## Tin-doped crystals: substitution energy and distance to the site's neighbours

The substitution energy and distance to the site's neighbours listed here for 11 tin-doped crystals are calculated values. We obtained them with PET-MAD-S 1.6 in UPET.

```
crystal,crystal structure,defect,substitution energy (eV),mean distance to neighbours (Å)
ZrHf3N4,Pm-3m,"Sn-doped, cell of 32 atoms",5.6,2.22
YSc2InN4,I-4m2,"Sn-doped, cell of 32 atoms",0.4,2.30
TaNb3N4,P-6m2,"Sn-doped, cell of 24 atoms",5.0,2.39
Al3Ga2P5,Imm2,"Sn-doped, cell of 30 atoms",1.1,2.50
SiGe,Iba2,"Sn-doped, cell of 32 atoms",0.3,2.60
Al2Pt,antifluorite,"Sn-doped, cell of 24 atoms",0.9,2.64
AlInSbP,P3m1,"Sn-doped, cell of 36 atoms",0.6,2.69
Al2GaIn3Sb6,P-4m2,"Sn-doped, cell of 24 atoms",0.6,2.84
In2Pt8As,P4/mmm,"Sn-doped, cell of 44 atoms",0.3,2.84
Ta,bcc,"Sn-doped, cell of 32 atoms",-0.2,2.91
Ti,fcc,"Sn-doped, cell of 27 atoms",-1.5,2.97
```

Across the table, a higher substitution energy tends to go with a smaller distance to the site's neighbours. Sn-doped Al2Pt and Sn-doped YSc2InN4 go against this tendency. Sn-doped Al2Pt has the higher substitution energy of the two (0.9 eV against 0.4 eV), yet its distance to the site's neighbours (2.64 Å) is larger than that of Sn-doped YSc2InN4 (2.30 Å). Averaging the distance to the site's neighbours over the 3 crystals that contain nitrogen gives 2.30 Å. The same average over the other crystals gives 2.75 Å.

Each defect is neutral. Its energy is for atoms taken from or returned to the pure elements.